Films with (11-20) faces: band gap and ionisation energy

We calculated the band gap and ionisation energy of 8 films with (11-20) faces with PBE+D3(BJ), using GPAW 26.7.0. The table shows the results. Before these calculations, the structures were relaxed with a different method, PBEsol.

| crystal | crystal structure | film | band gap (eV) | ionisation energy (eV) |
|---|---|---|---|---|
| Al3GaO6(11-20) | R-3 | 9.7 Å | 3.1 | 7.394 |
| SrBiSbO6(11-20) | P312 | 10.9 Å | 1.1 | 6.974 |
| Ca2BrCl3(11-20) | P-6m2 | 9.4 Å | 4.1 | 5.938 |
| AlGa2As2P(11-20) | P3m1 | 4.0 Å | 1.8 | 5.458 |
| GaInP2(11-20) | R3m | 6.0 Å | 0.5 | 5.244 |
| Ga3SbAsP(11-20) | P3m1 | 4.1 Å | 1.6 | 5.043 |
| GaAlSb2(11-20) | R3m | 8.7 Å | 0.7 | 4.533 |
| BiP(11-20) | R3m | 10.2 Å | 0.3 | 4.324 |

The ionisation energy and the band gap tend to rise together: a higher ionisation energy usually goes with a larger band gap. Compared with AlGa2As2P(11-20), SrBiSbO6(11-20) has a higher ionisation energy (6.974 eV against 5.458 eV) but a smaller band gap (1.1 eV against 1.8 eV), which runs against the trend.

The highest ionisation energy belongs to Al3GaO6(11-20), at 7.394 eV, while BiP(11-20) has the lowest, at 4.324 eV. Grouping the crystals shows that the 4 which contain phosphorus reach a mean ionisation energy of 5.017 eV, against 6.210 eV for the others.